Crystals that contain phosphorus and their formation energy and band gap

The unnamed code was used with r2SCAN+D3(BJ)-ATM for all entries. The table holds formation energy and band gap. It covers 8 crystals that contain phosphorus.

```
crystal,structure,formation energy (eV/atom),band gap (eV)
TaPO4,Cmcm,-2.3604,0.00
MgGeP2,I-42d,-0.3969,1.70
K4CdP2,R-3m,-0.4730,1.21
Al3AsP2,Cmc2_1,-0.6840,2.23
GaBPN,P3m1,-0.5273,0.76
NbPO4,Cmcm,-2.4162,0.00
Ca3Ag3AsP2,P3,-0.9057,0.00
VPO4,Cmcm,-2.5609,0.60
```

A higher formation energy mostly goes with a larger band gap. The link is not strict. TaPO4 and VPO4 break this trend. TaPO4 has the higher formation energy of the two, −2.3604 eV/atom against −2.5609 eV/atom. Yet its band gap is smaller: 0.00 eV against 0.60 eV. MgGeP2 has the highest formation energy in the table, at −0.3969 eV/atom. VPO4 has the lowest, at −2.5609 eV/atom.